Density and Debye temperature of crystals of the CsCl type

Here are 7 crystals of the CsCl type. The density and Debye temperature in each row come from PET-OMat-S calculations run in UPET.

```
crystal  density (g/cm³)  elastic Debye temperature (K)
AlPd                7.61                          353.5
NbMo                9.26                          321.1
CaAg                4.77                          193.8
LiIn                5.12                          233.7
YMg                 3.43                          277.8
TiOs               13.32                          425.4
GaFe                8.61                          372.7
```

The Debye temperature ranges from 193.8 K for CaAg up to 425.4 K for TiOs. Crystals with a higher density mostly have a higher Debye temperature too. NbMo and AlPd go against this. NbMo has the higher density, 9.26 g/cm³ to 7.61 g/cm³, while its Debye temperature of 321.1 K is lower than the 353.5 K of AlPd.